For 10 crystals of space group Cmm2 that contain selenium, lattice parameter b, lattice parameter a, density and band gap were calculated with PBE in VASP and are tabulated below.

| crystal | b (Å) | a (Å) | density (g/cm³) | band gap (eV) |
|---|---|---|---|---|
| Zn2BeCdTe2Se2 | 8.471 | 8.4341 | 5.3 | 1.1 |
| TaCu3Se2S2 | 8.128 | 7.8436 | 5.5 | 1.7 |
| VCu3Se2S2 | 7.982 | 7.6863 | 4.5 | 0.9 |
| Rb4MoSe2S2 | 9.824 | 9.6802 | 3.3 | 0.3 |
| HfTiV2Se8 | 8.752 | 8.7206 | 5.8 | 0.0 |
| ZnCd3Te2Se2 | 8.944 | 8.8857 | 5.4 | 0.5 |
| NbCu3Se2S2 | 8.109 | 7.8279 | 4.7 | 1.5 |
| ZrHfTi2Se8 | 8.985 | 8.9817 | 5.5 | 0.0 |
| Zn2Hg3Pb3Se8 | 8.969 | 8.9536 | 6.4 | 0.4 |
| Zn2Cd3Hg3Se8 | 8.637 | 8.6390 | 6.2 | 0.0 |

With 9.824 Å, Rb4MoSe2S2 tops the table in lattice parameter b. At the bottom is VCu3Se2S2, with 7.982 Å. Sorted by the lattice parameter b or by the lattice parameter a, the crystals fall in exactly the same order. Down the group, the lattice parameter b rises at each step: VCu3Se2S2 7.982 Å, NbCu3Se2S2 8.109 Å, TaCu3Se2S2 8.128 Å.